UPET calculations at the PET-OMAD-S level provide the shear modulus, mean nearest-neighbour distance and elastic constant C12 listed here for 8 crystals of three elements.

```json
[
  {"crystal": "LiCdSn", "structure": "P6_3/mmc", "shear modulus (GPa)": 14.27, "mean nearest-neighbour distance (Å)": 2.93, "C12 (GPa)": 56.8},
  {"crystal": "CdPbTe2", "structure": "R-3m", "shear modulus (GPa)": 19.33, "mean nearest-neighbour distance (Å)": 3.06, "C12 (GPa)": 32.4},
  {"crystal": "Ge3Sn5C2", "structure": "I-4m2", "shear modulus (GPa)": 29.87, "mean nearest-neighbour distance (Å)": 2.43, "C12 (GPa)": 41.5},
  {"crystal": "Mg3ZnSe4", "structure": "R-3m", "shear modulus (GPa)": 37.45, "mean nearest-neighbour distance (Å)": 2.69, "C12 (GPa)": 43.7},
  {"crystal": "BaMg2Si2", "structure": "I4/mmm", "shear modulus (GPa)": 40.80, "mean nearest-neighbour distance (Å)": 2.77, "C12 (GPa)": 18.9},
  {"crystal": "TaVN2", "structure": "P3m1", "shear modulus (GPa)": 53.34, "mean nearest-neighbour distance (Å)": 1.93, "C12 (GPa)": 246.4},
  {"crystal": "SnSiO4", "structure": "I4_1/amd", "shear modulus (GPa)": 90.75, "mean nearest-neighbour distance (Å)": 1.71, "C12 (GPa)": 60.6},
  {"crystal": "ScAl3N4", "structure": "Pm-3m", "shear modulus (GPa)": 196.51, "mean nearest-neighbour distance (Å)": 2.09, "C12 (GPa)": 151.2}
]
```

The highest shear modulus in the table belongs to ScAl3N4 (196.51 GPa), the lowest to LiCdSn (14.27 GPa). Shear modulus and mean nearest-neighbour distance tend to move in opposite directions here: a larger mean nearest-neighbour distance mostly comes with a lower shear modulus. Compared with Ge3Sn5C2, BaMg2Si2 has the larger mean nearest-neighbour distance (2.77 Å against 2.43 Å), yet its shear modulus, at 40.80 GPa against 29.87 GPa, is higher.